Results for films with (11-20) faces that contain carbon: surface energy, electron affinity and mean nearest-neighbour distance

All values in the table come from PBE calculations in the unnamed plane-wave code, and they cover the surface energy, electron affinity and mean nearest-neighbour distance of 9 films with (11-20) faces that contain carbon.

```
crystal             crystal structure    film  surface energy (J/m²)  electron affinity (eV)  mean nearest-neighbour distance (Å)
Al2TeC(11-20)                     R3m   9.0 Å                   0.39                   3.953                                 2.11
KCaCO3F(11-20)                  P-6m2  10.3 Å                   0.41                   1.714                                 1.78
GeSn4C3(11-20)                    R3m   3.8 Å                   0.72                   4.186                                 2.16
Si3Ge2Sn2C3(11-20)                R3m   7.3 Å                   0.78                   4.296                                 2.05
In2CO(11-20)                     P3m1   7.4 Å                   0.86                   4.870                                 2.16
TaSi2SnC2(11-20)                 P3m1   6.2 Å                   1.42                   4.605                                 2.01
NbSiC2(11-20)                    P3m1   4.8 Å                   1.89                   4.300                                 1.90
VSiC2(11-20)                     P3m1   7.8 Å                   2.17                   4.358                                 1.86
WSi3C4(11-20)                    P3m1   6.2 Å                   2.24                   4.816                                 1.84
```

Broadly speaking, a crystal with a larger electron affinity also has a higher surface energy, but the pattern is not strict. Compare In2CO(11-20) with VSiC2(11-20). The electron affinity of In2CO(11-20) is larger (4.870 eV against 4.358 eV), and still its surface energy of 0.86 J/m² is lower than that of VSiC2(11-20), which is 2.17 J/m². For In2CO(11-20) and WSi3C4(11-20), a similar electron affinity (4.870 eV, 4.816 eV) goes with a clearly different surface energy (0.86 J/m², 2.24 J/m²). In2CO(11-20) has the largest electron affinity in the table, at 4.870 eV, and KCaCO3F(11-20) the smallest, at 1.714 eV.